The table below lists the distance to the site's neighbours, change in volume per atom and maximum gap near the Fermi level of 8 zirconium-doped crystals that contain oxygen, calculated at the r2SCAN level with VASP.

```
crystal     crystal structure                      defect  mean distance to neighbours (Å)  change in volume (%)  max. gap near the Fermi level (eV)
ZnO                  wurtzite  Zr-doped, cell of 36 atoms                           1.9912                 3.546                                1.26
BaSr2Ti3O9              P-3m1  Zr-doped, cell of 30 atoms                           2.0698                 2.898                                2.35
BaSrTi2O6                Amm2  Zr-doped, cell of 30 atoms                           2.0765                 2.792                                2.55
KNbO3                     R3m  Zr-doped, cell of 35 atoms                           2.0521                 1.192                                2.57
TaAlO4                 I4_1md  Zr-doped, cell of 36 atoms                           2.0757                 1.156                                3.21
HfSiO4                   Cmmm  Zr-doped, cell of 24 atoms                           2.0705                 0.574                                2.30
HfTiO4               P2_12_12  Zr-doped, cell of 24 atoms                           2.0971                 0.469                                3.15
Y2TaNbO8                   C2  Zr-doped, cell of 24 atoms                           2.2420                -2.512                                3.28
```

Across the table, the distance to the site's neighbours generally follows the maximum gap near the Fermi level: where the maximum gap near the Fermi level is larger, the distance to the site's neighbours is usually larger too. This trend does not hold for every pair, however. Of Zr-doped KNbO3 and Zr-doped HfSiO4, Zr-doped KNbO3 has the larger maximum gap near the Fermi level (2.57 eV against 2.30 eV), yet its distance to the site's neighbours (2.0521 Å) is smaller than that of Zr-doped HfSiO4 (2.0705 Å). Of all entries, Zr-doped Y2TaNbO8 shows the largest maximum gap near the Fermi level, 3.28 eV, and Zr-doped ZnO the smallest, 1.26 eV.